The minimum direct gaps of 12 crystals of space group Fm-3m that contain oxygen have been calculated with HSE06, using VASP 6.6.1. The results are collected in the following table. Relaxation of the crystal structures was carried out earlier with PBE. The values of mean atomic mass were obtained from the formula, not from the calculations.

| crystal | minimum direct gap (eV) | mean atomic mass (u) |
|---|---|---|
| BaCaTi2O6 | 3.21 | 36.91 |
| Sr2TiSnO6 | 4.72 | 43.78 |
| K2TaNbO6 | 3.08 | 44.80 |
| Sr2AlBiO6 | 1.34 | 50.72 |
| BaTi2PbO6 | 3.22 | 53.63 |
| CaTa2O6 | 3.46 | 55.33 |
| Sr2HfSnO6 | 5.45 | 56.84 |
| ScPb2AsO6 | 4.29 | 63.03 |
| Ba2ZrPbO6 | 3.41 | 66.91 |
| ScPb2BiO6 | 3.24 | 76.43 |
| HgPb2TeO6 | 1.34 | 83.86 |
| TaTlPb2O6 | 3.33 | 89.57 |

A clear difference in mean atomic mass is found between BaCaTi2O6 (36.91 u) and ScPb2BiO6 (76.43 u), despite a nearly identical minimum direct gap of 3.21 eV and 3.24 eV. In this set, the minimum direct gap and the mean atomic mass appear to be unrelated.